## Crystals of space group F-43m that contain sulfur: lattice parameter a and elastic constant C44

The table holds calculated lattice parameter a and elastic constant C44 for 15 crystals of space group F-43m that contain sulfur. The method was PET-OMat-S, and the program was UPET 0.3.1.

| crystal | a (Å) | C44 (GPa) |
|---|---|---|
| LiLu4ScS8 | 11.006 | 23.65 |
| MoTeS | 10.285 | 25.22 |
| Nb4FeS8 | 10.061 | 25.91 |
| LiLu4GaS8 | 10.886 | 27.90 |
| Ni4GeS8 | 9.699 | 28.31 |
| LiLu4InS8 | 11.036 | 28.71 |
| Ta4FeS8 | 10.026 | 31.88 |
| WSBr | 10.106 | 34.91 |
| ZnCo4NiS8 | 9.489 | 36.79 |
| GaFe4S8 | 9.499 | 42.35 |
| GaW4S8 | 9.814 | 43.22 |
| AlW4S8 | 9.790 | 45.16 |
| MnZnCo4S8 | 9.636 | 56.48 |
| ZnFeCo4S8 | 9.563 | 57.36 |
| Cr4AlS8 | 9.442 | 57.83 |

LiLu4InS8 has the largest lattice parameter a in the table, 11.036 Å. The smallest lattice parameter a belongs to Cr4AlS8, with 9.442 Å. Crystals with a larger lattice parameter a mostly have a lower elastic constant C44. Not every pair follows the trend. Take LiLu4InS8 and MoTeS, with a lattice parameter a of 11.036 Å and 10.285 Å. The elastic constant C44 values are 28.71 GPa and 25.22 GPa. So the elastic constant C44 of LiLu4InS8 is higher, against the trend. Likewise, WSBr does not follow the trend when set beside Ni4GeS8. It has a larger lattice parameter a (10.106 Å against 9.699 Å). Yet its elastic constant C44 is higher (34.91 GPa against 28.31 GPa). Ni4GeS8 and MnZnCo4S8 have nearly the same lattice parameter a, 9.699 Å and 9.636 Å. Their elastic constant C44 differs clearly: 28.31 GPa against 56.48 GPa.